Computed substitution energy, change in volume per atom and distance to the site's neighbours of selected point defects in crystals that contain lanthanum

For 10 point defects in crystals that contain lanthanum, the substitution energy, change in volume per atom and distance to the site's neighbours were calculated with SevenNet 0.13.0 at the SevenNet-0 level. The results are given in the table.

| crystal | crystal structure | defect | substitution energy (eV) | change in volume (%) | mean distance to neighbours (Å) |
|---|---|---|---|---|---|
| LaYGeO5 | Pc | F-doped, cell of 32 atoms | 0.172 | 0.62 | 1.842 |
| LaYO3 | P3m1 | Zr-doped, cell of 30 atoms | 1.363 | -0.39 | 2.062 |
| La2Ti2O7 | Fd-3m | Ce-doped, cell of 44 atoms | 0.143 | -0.28 | 2.188 |
| LaRu4P12 | Im-3 | Co-doped, cell of 34 atoms | 0.331 | -1.16 | 2.289 |
| LaCu2Si2 | I4/mmm | Ge-doped, cell of 25 atoms | 0.053 | 0.69 | 2.520 |
| SrLaAlO4 | I4mm | Br-doped, cell of 35 atoms | 3.985 | 4.81 | 2.636 |
| LaRuSi | P4/nmm | Sb-doped, cell of 24 atoms | 0.148 | 3.11 | 2.705 |
| LaScPd6 | P4/mmm | Au-doped, cell of 32 atoms | 0.042 | 0.29 | 2.868 |
| LaMnSi2 | Cmcm | Gd-doped, −1% biaxial strain in the (010) plane, cell of 32 atoms | -0.110 | -0.76 | 3.165 |
| La3Y | P6_3/mmc | Lu-doped, cell of 24 atoms | 0.041 | -0.33 | 3.673 |

The extremes of the substitution energy are given by Br-doped SrLaAlO4 with 3.985 eV at the upper end and by Gd-doped LaMnSi2 with -0.110 eV at the lower end. The substitution energy and the distance to the site's neighbours are found to change in opposite directions in most cases.

Not every pair fits. For Br-doped SrLaAlO4 the substitution energy is 3.985 eV and the distance to the site's neighbours is 2.636 Å. For F-doped LaYGeO5 they are 0.172 eV and 1.842 Å. The distance to the site's neighbours of Br-doped SrLaAlO4 is larger, although its substitution energy is higher. When the crystals are divided according to whether they contain oxygen, mean substitution energies of 1.416 eV (for the 4 that do) and 0.084 eV (for the others) are found. Neutral defects are considered, with energies referred to exchange of atoms with the pure elements.